Band gap, electron affinity, effective electron mass and mean nearest-neighbour distance for a set of sheets that contain chlorine

Calculations with LDA in CP2K 2026.2 gave the band gap, electron affinity, effective electron mass and mean nearest-neighbour distance of 6 sheets that contain chlorine, which are listed in the table.

| crystal | form | band gap (eV) | electron affinity (eV) | electron mass (mₑ) | mean nearest-neighbour distance (Å) |
|---|---|---|---|---|---|
| ZnCdBr2Cl2 | 2 layers | 3.2 | 4.1 | 0.31 | 2.5207 |
| BiClO | 2 layers | 2.4 | 5.3 | 0.26 | 2.5512 |
| ZrNCl | 3 layers | 1.7 | 5.1 | 0.58 | 2.3061 |
| CdCl2 | 3 layers | 3.4 | 4.7 | 0.35 | 2.6192 |
| InCl3 | single layer | 3.9 | 4.4 | 0.68 | 2.5110 |
| Mg2ZnCl6 | 2 layers | 4.8 | 3.4 | 0.41 | 2.4442 |

Of all entries, InCl3 had the largest effective electron mass, at 0.68 mₑ, and BiClO the smallest, at 0.26 mₑ. In most pairs of crystals, the one with the larger mean nearest-neighbour distance had the smaller effective electron mass. CdCl2 and ZnCdBr2Cl2 did not fit this. The mean nearest-neighbour distance of CdCl2 was larger (2.6192 Å against 2.5207 Å), but its effective electron mass, 0.35 mₑ, was larger than the 0.31 mₑ of ZnCdBr2Cl2.